### Values of formation energy and band gap for crystals that contain caesium

Listed here are 7 crystals that contain caesium together with their formation energy and band gap. All values were obtained from PBE calculations carried out in VASP.

| crystal | formation energy (eV/atom) | band gap (eV) |
|---|---|---|
| Cs2Ba3Sr3 (R3m) | 0.151 | 0.00 |
| CsBa2Br5 (I4/mcm) | −2.198 | 4.33 |
| CsScWMoO8 (P3m1) | −2.514 | 3.78 |
| Cs2Na2PBr (P4mm) | −0.767 | 0.41 |
| CsPbI3 (Pnma) | −1.168 | 2.52 |
| Cs2SnPbI6 (Pmn2_1) | −1.124 | 2.19 |
| CsScTeSe (Fmmm) | −1.308 | 1.73 |

A higher formation energy tends to go with a smaller band gap, although the relation is not strict. The tendency does not hold for CsBa2Br5 and CsScWMoO8: CsBa2Br5 has the higher formation energy of the two, −2.198 eV/atom against −2.514 eV/atom, but its band gap, 4.33 eV, is larger than that of CsScWMoO8, 3.78 eV. The highest formation energy belongs to Cs2Ba3Sr3 (0.151 eV/atom), the lowest to CsScWMoO8 (−2.514 eV/atom).